## Calculated maximum atomic spin moments of crystals of two elements

This table collects 13 crystals of two elements together with their maximum atomic spin moments. The values come from calculations with LDA+SOC, run in VASP 6.6.1. The crystal structures themselves come from an earlier relaxation with r2SCAN, a separate method. One column is different from the rest: the mean atomic mass follows from the formula and is not a calculated result.

| crystal | structure | mean atomic mass (u) | max. spin moment of an atom (μB) |
|---|---|---|---|
| MnAu3 | Cu3Au type | 161 | 3.9 |
| MnAg3 | Cu3Au type | 95 | 3.9 |
| MnPt3 | Cu3Au type | 160 | 3.6 |
| MnCu3 | Cu3Au type | 61 | 3.4 |
| FeNi | P4/mmm | 57 | 2.5 |
| FeTe | NiAs type | 92 | 2.1 |
| Mn3Ge | P6_3/mmc | 59 | 1.9 |
| Mn2N | P-31m | 41 | 1.8 |
| VPt | CsCl type | 123 | 1.3 |
| VRh | CsCl type | 77 | 1.1 |
| VO2 | P4_2/mnm | 28 | 0.9 |
| AuRh3 | Cu3Au type | 126 | 0.0 |
| AuRh | P4/mmm | 150 | 0.0 |

If you compare the maximum atomic spin moment with the mean atomic mass, no clear pattern shows up in this table. If you take only the 3 crystals that contain rhodium, their maximum atomic spin moment averages 0.4 μB, compared with 2.5 μB for the rest.